# A table of mean nearest-neighbour distance and surface energy for films that contain tantalum

I calculated the mean nearest-neighbour distance and surface energy of 14 films that contain tantalum with PET-MAD-S 1.6, using UPET 0.3.1, and the values are collected below.

| crystal | crystal structure | film | mean nearest-neighbour distance (Å) | surface energy (J/m²) |
|---|---|---|---|---|
| TaNbTeC(100) | Imm2 | 6.4 Å | 2.19 | 0.9 |
| TaMoO4(001) | P2_1/c | 5.0 Å | 1.91 | 1.4 |
| TaNbWC3(010) | Imm2 | 4.4 Å | 2.17 | 1.5 |
| ZrTaC2(110) | P4/mmm | 4.6 Å | 2.19 | 1.8 |
| Ta2CN(11-20) | P3m1 | 4.8 Å | 2.02 | 1.8 |
| TaSiGe(0001) | P3_212 | 6.7 Å | 2.59 | 2.0 |
| TaSiC2(11-20) | R3m | 8.0 Å | 1.90 | 2.2 |
| TaW2MoN4(11-20) | P3m1 | 5.7 Å | 2.07 | 2.4 |
| TaNbN(11-20) | P3m1 | 4.6 Å | 2.07 | 2.9 |
| Ta2NbW5(100) | I4/mmm | 11.3 Å | 2.71 | 3.1 |
| TaWMo(010) | Cmmm | 13.5 Å | 2.71 | 3.2 |
| Ta2NbN3(10-10) | P-62m | 4.5 Å | 2.00 | 3.3 |
| Ta3NbC4(010) | C2/m | 6.3 Å | 2.11 | 3.5 |
| Ta2WCN2(010) | Amm2 | 4.4 Å | 2.11 | 3.5 |

In this table I see no clear relation between the mean nearest-neighbour distance and the surface energy.